## Computed band gaps of crystals of space group P3_121

The table below lists the band gaps of 6 crystals of space group P3_121, calculated with PBE0 in VASP. Before these calculations, the structures were relaxed with a different method, PBEsol. The mean atomic mass follows from the formula alone and was not calculated.

| crystal | mean atomic mass (u) | band gap (eV) |
|---|---|---|
| SiO2 | 20.03 | 8.42 |
| FePO4 | 25.14 | 4.77 |
| TiO2 | 26.62 | 5.74 |
| GeO2 | 34.88 | 6.08 |
| SnO2 | 50.24 | 4.07 |
| SiSe2 | 62.01 | 3.04 |

Crystals with a higher mean atomic mass tend to have a smaller band gap, although the trend is not strict. One departure from the trend: GeO2 has a higher mean atomic mass than FePO4 (34.88 u versus 25.14 u), while its band gap is larger (6.08 eV versus 4.77 eV).